Calculated lattice parameter c, lattice parameter b and density of crystals of space group C222 that contain oxygen

The lattice parameter c, lattice parameter b and density shown below were not measured but calculated, with r2SCAN+D3(BJ)-ATM in the unnamed plane-wave code, for 8 crystals of space group C222 that contain oxygen. One column needs no calculation at all: the mean atomic mass comes straight from the formula of each crystal.

```
crystal,c (Å),b (Å),density (g/cm³),mean atomic mass (u)
Si2CO6,5.232,8.09,2.6,18
Ge2CO6,5.480,8.47,3.6,28
Sn2CO6,6.031,9.01,3.9,38
Ti3SnO8,5.389,9.89,4.5,33
HfTi3O8,5.410,9.84,5.2,38
TiSn3O8,5.548,10.18,5.6,44
Zr3HfO8,5.663,10.63,5.7,48
HfSn3O8,5.628,10.36,6.7,55
```

Reading down the column, we find that the lattice parameter c is largest for Sn2CO6, at 6.031 Å, and smallest for Si2CO6, at 5.232 Å. The lattice parameter c and the mean atomic mass generally go up together here: where the lattice parameter c is larger, the mean atomic mass is usually higher too. The comparison of Sn2CO6 with HfSn3O8 goes against the trend. Although Sn2CO6 has the larger lattice parameter c of the two, 6.031 Å rather than 5.628 Å, its mean atomic mass is lower: 38 u against 55 u.